## Calculated volume per atom and formation energy of crystals of three elements

Each row of the table is one of 13 crystals of three elements, and the columns give its volume per atom and formation energy. The numbers were calculated in CP2K with PBE.

| crystal | volume per atom (Å³) | formation energy (eV/atom) |
|---|---|---|
| Ge4SeS7 (R3m) | 20.72 | -0.1797 |
| Cu3Ag3Sn2 (R3m) | 17.42 | 0.1145 |
| LiZnAl (P4mm) | 17.26 | -0.0008 |
| YScN2 (C2) | 13.23 | -1.8304 |
| NiRu3Si8 (Pm-3m) | 14.78 | -0.2536 |
| Si2Sn3Pb3 (P3m1) | 34.54 | 0.2802 |
| TaAl4Co (R-3m) | 16.79 | 0.0716 |
| ZrTi9Ge6 (Amm2) | 16.62 | -0.7088 |
| Si4GeSn (P3m1) | 23.45 | 0.1250 |
| TiNbAl10 (P312) | 16.30 | -0.1974 |
| TaNbSb2 (Imm2) | 21.73 | 0.0080 |
| Lu4P2O3 (P-6m2) | 17.22 | -2.3971 |
| Au5PdSn2 (Pmm2) | 19.16 | -0.1029 |

Of the crystals listed, Si2Sn3Pb3 has the largest volume per atom (34.54 Å³) and YScN2 the smallest (13.23 Å³). Across the table, a larger volume per atom tends to go with a higher formation energy.

Compare Ge4SeS7 with TaAl4Co. Although Ge4SeS7 has the larger volume per atom (20.72 Å³, against 16.79 Å³), its formation energy of -0.1797 eV/atom is lower than the 0.0716 eV/atom of TaAl4Co. Likewise, the volume per atom of Lu4P2O3 (17.22 Å³) is larger than the volume per atom of NiRu3Si8 (14.78 Å³), whereas the formation energy of Lu4P2O3 (-2.3971 eV/atom) is lower than that of NiRu3Si8 (-0.2536 eV/atom). With volumes per atom of 17.42 Å³ and 17.22 Å³, Cu3Ag3Sn2 and Lu4P2O3 are nearly alike in this respect. Their formation energies, however, are 0.1145 eV/atom and -2.3971 eV/atom.